# Calculated values of band gaps across crystals that contain gallium

For 11 crystals that contain gallium, the band gaps were calculated with PBEsol using Quantum ESPRESSO 7.5, and the results are collected in the table below. The geometries used here were obtained from an earlier relaxation with PBE. The mean atomic mass column is taken from the formula rather than from the calculations.

| crystal | structure | mean atomic mass (u) | band gap (eV) |
|---|---|---|---|
| Sc5GaN6 | Cm | 32 | 0.96 |
| BaGa2B2 | I4/mmm | 60 | 0.00 |
| GaIn3As4 | P-43m | 89 | 0.00 |
| Ga6P5N | C222 | 49 | 0.67 |
| MgAlGaO4 | R3m | 26 | 2.71 |
| AlGa3InN5 | P1 | 42 | 1.32 |
| Ga2AsP | P3m1 | 61 | 0.64 |
| YSc9Ga2N12 | C2/m | 33 | 0.36 |
| GaAlN2 | R3m | 31 | 2.48 |
| Ga2SbAs | R3m | 84 | 0.00 |
| LaGa3B4O12 | R32 | 29 | 4.17 |

The mean band gap is 0.21 eV among the 3 crystals that contain arsenic and 1.58 eV among the rest. As a rule, though not in every case, the band gap is smaller where the mean atomic mass is higher. For Ga6P5N and YSc9Ga2N12 the pattern is reversed: Ga6P5N has the higher mean atomic mass (49 u vs 33 u) but the larger band gap (0.67 eV vs 0.36 eV).